Crystals of space group P4/mmm: volume per atom, density, formation energy and minimum optical phonon frequency

For 8 crystals of space group P4/mmm, the table gives volume per atom, density, formation energy and minimum optical phonon frequency as calculated with SevenNet-l3i5 in SevenNet 0.13.0.

```
crystal     volume per atom (Å³)  density (g/cm³)  formation energy (eV/atom)  min. optical phonon at Γ (cm⁻¹)
CrMoN2                       9.5              7.7                      -0.254                             -318
LuAl2GaO6                    9.8              6.7                      -2.353                             -349
MnFe2Ni9                    11.1              8.7                      -0.081                               96
KScRu2O6                    11.9              5.3                      -1.447                             -258
KScNb2O6                    13.2              4.6                      -2.380                             -249
MgPbSeS                     24.6              5.8                      -0.769                             -125
Ti2SnPbSe6                  25.0              6.0                      -0.600                             -108
NaEuCd2                     30.0              5.5                      -0.185                               42
```

Crystals with a higher formation energy mostly have a higher minimum optical phonon frequency as well. CrMoN2 and KScNb2O6 run against this: CrMoN2 has the higher formation energy (-0.254 eV/atom against -2.380 eV/atom), yet its minimum optical phonon frequency is lower (-318 cm⁻¹ against -249 cm⁻¹). Averaged over the 3 crystals that contain oxygen, the minimum optical phonon frequency is -285 cm⁻¹, against -83 cm⁻¹ for the others. At 96 cm⁻¹, the minimum optical phonon frequency of MnFe2Ni9 is the highest in the table. At -349 cm⁻¹, that of LuAl2GaO6 is the lowest. In this table a negative frequency stands for an imaginary one, which means the structure is not stable in this form.